**Mean nearest-neighbour distance and lattice parameter c for crystals with the hcp structure**

Below are mean nearest-neighbour distance and lattice parameter c of 13 crystals with the hcp structure. All values were calculated with PET-OMat-S in UPET.

```
crystal,mean nearest-neighbour distance (Å),c (Å)
Be,2.204,3.555
Tc,2.712,4.398
Pd,2.775,4.612
Ag,2.931,4.781
Ta,2.903,5.144
Zr,3.182,5.149
In,3.385,5.503
Er,3.466,5.561
Bi,3.510,5.702
Gd,3.558,5.758
La,3.742,6.208
K,4.700,7.680
Rb,5.047,8.232
```

The mean nearest-neighbour distance and the lattice parameter c tend to rise together: a larger mean nearest-neighbour distance mostly comes with a larger lattice parameter c. Compare Ag and Ta: the mean nearest-neighbour distance is larger for Ag (2.931 Å, against 2.903 Å), but the lattice parameter c is smaller (4.781 Å, against 5.144 Å). The largest mean nearest-neighbour distance belongs to Rb (5.047 Å), the smallest to Be (2.204 Å).